## The density, effective electron mass, effective hole mass and mean nearest-neighbour distance of crystals of 5 elements

The following table lists 8 crystals of 5 elements together with their density, effective electron mass, effective hole mass and mean nearest-neighbour distance, values that were obtained from PBEsol calculations carried out in VASP 6.6.1.

| crystal | structure | density (g/cm³) | electron mass (mₑ) | hole mass (mₑ) | mean nearest-neighbour distance (Å) |
|---|---|---|---|---|---|
| Al4In4SbAs3P4 | Cm | 4.33 | 0.084 | 0.18 | 2.4526 |
| AlInCdTe2S2 | C2 | 4.77 | 0.176 | 0.29 | 2.4449 |
| MgZn2CdSe3S | Cm | 4.66 | 0.119 | 0.31 | 2.4265 |
| Mg3Zn6Cd3Se8S4 | Cm | 4.59 | 0.123 | 0.38 | 2.4146 |
| YScAlInN4 | Pm | 5.93 | 0.340 | 0.46 | 2.2271 |
| La2Sc8AlInN12 | C2/m | 5.32 | 0.362 | 0.49 | 2.1673 |
| Cs2Mg2I3BrCl2 | Pm | 3.99 | 0.302 | 0.77 | 2.8735 |
| Ba3Sr2Ta2Nb2O15 | P3m1 | 6.88 | 0.770 | 1.46 | 2.0769 |

Of all the crystals listed, Ba3Sr2Ta2Nb2O15 shows the highest density (6.88 g/cm³), while the lowest density belongs to Cs2Mg2I3BrCl2 (3.99 g/cm³). As a rough tendency, rather than a strict rule, the mean nearest-neighbour distance is smaller for those crystals whose density is higher. AlInCdTe2S2 runs against this tendency: its density of 4.77 g/cm³ is higher than that of Mg3Zn6Cd3Se8S4 (4.59 g/cm³), yet its mean nearest-neighbour distance, 2.4449 Å, is larger than the 2.4146 Å found for Mg3Zn6Cd3Se8S4.